## Comparison of point defects in crystals that contain yttrium by defect formation energy and density of states near the Fermi level

Here you will find 12 point defects in crystals that contain yttrium with their defect formation energy and density of states near the Fermi level, each value calculated using r2SCAN as implemented in GPAW.

| crystal | crystal structure | defect | defect formation energy (eV) | DOS within 0.4 eV of the Fermi level (states/eV per atom) |
|---|---|---|---|---|
| Y5Ge3 | P6_3/mcm | Xe interstitial, cell of 33 atoms | 4.11 | 0.606 |
| YB2 | P6/mmm | Y vacancy, cell of 23 atoms | 4.76 | 0.251 |
| Y3InP4 | Pm-3m | P vacancy (next to 2 In and 4 Y), cell of 31 atoms | 2.01 | 0.208 |
| YB4 | P4/mbm | B vacancy (site 1 of 3), cell of 39 atoms | 2.08 | 0.164 |
| Y | hcp | H interstitial, cell of 37 atoms | -1.19 | 1.559 |
| YAuPb | half-Heusler | Au-on-Y antisite, cell of 24 atoms | 3.79 | 0.267 |
| YNi2B2C | I4/mmm | Y vacancy, cell of 29 atoms | 4.69 | 0.318 |
| YC2 | I4/mmm | C vacancy, cell of 23 atoms | 0.65 | 0.235 |
| YAlSi | Cmcm | Al-on-Y antisite, cell of 36 atoms | 3.43 | 0.315 |
| YAuSn | P6_3mc | Y-on-Au antisite, cell of 36 atoms | 2.58 | 0.282 |
| YSe | rock salt | H interstitial, cell of 33 atoms | -0.11 | 0.484 |
| Y2PCl3 | P4/mmm | Cl interstitial, cell of 25 atoms | -0.17 | 0.111 |

The highest defect formation energy in the table belongs to the Y vacancy in YB2, at 4.76 eV. At the other end, the H interstitial in Y has the lowest defect formation energy, at -1.19 eV. The defect formation energy does not appear to depend in any clear way on the density of states near the Fermi level for these crystals. Averaged over the 3 crystals that contain boron, the defect formation energy is 3.84 eV, compared with 1.68 eV for the rest. These are neutral defects. Any atom added or removed is taken from or given to the pure element.